# Calculated density of states near the Fermi level and change in volume per atom of point defects in crystals that contain germanium

Calculations with PBE in Quantum ESPRESSO 7.5 gave the density of states near the Fermi level and change in volume per atom of the 10 point defects in crystals that contain germanium in this table.

```
crystal,crystal structure,defect,DOS within 0.4 eV of the Fermi level (states/eV per atom),change in volume (%)
Si7Ge3C4,R3m,8.33% P,0.22,4.28
Ni2Ge,P6_3/mmc,16.7% Cd,0.61,2.79
NbSi5Ge3C3,P3m1,16.7% N,0.31,0.96
Ti2Si3Ge,C2,5.56% As,0.35,0.57
Si2Ge3C,P3m1,"Ga-doped, cell of 24 atoms",0.12,0.46
Pt3IrSi2Ge2,Pm,12.5% As,0.28,0.42
Mo5Ge3,I4/mcm,16.7% As,0.73,0.14
CaPd2Ge2,I4/mmm,25% Ga,0.52,0.13
Mo3Ge,Pm-3n,12.5% Ga,0.52,0.00
Si4GeC3,P-43m,12.5% N,0.06,-2.81
```

Of these, Si7Ge3C4 with 8.33% P has the largest change in volume per atom (4.28 %) and Si4GeC3 with 12.5% N the smallest change in volume per atom (−2.81 %). The density of states near the Fermi level gives no clear guide to the change in volume per atom here.